**Crystals of space group R-3m and their calculated mean nearest-neighbour distance, Young's modulus and elastic constant C11**

The table below gives mean nearest-neighbour distance, Young's modulus and elastic constant C11 for 7 crystals of space group R-3m. All values were obtained from r2SCAN+D4 calculations carried out in VASP 6.6.1.

| crystal | mean nearest-neighbour distance (Å) | Young's modulus (GPa) | C11 (GPa) |
|---|---|---|---|
| In2AsP | 2.765 | 94 | 127.26 |
| MgCl2 | 2.494 | 33 | 76.90 |
| MgI2 | 2.922 | 24 | 49.46 |
| GaS | 2.330 | 56 | 109.16 |
| Bi2Se3 | 2.898 | 49 | 84.81 |
| K4SeS | 3.221 | 24 | 31.31 |
| Bi2Te3 | 3.103 | 43 | 68.66 |

The largest mean nearest-neighbour distance in the table belongs to K4SeS (3.221 Å), and the smallest to GaS (2.330 Å). In general, the elastic constant C11 is lower where the mean nearest-neighbour distance is larger, with some exceptions. In2AsP runs against this trend. Its mean nearest-neighbour distance is larger than that of MgCl2 (2.765 Å against 2.494 Å), yet its elastic constant C11 is higher (127.26 GPa against 76.90 GPa).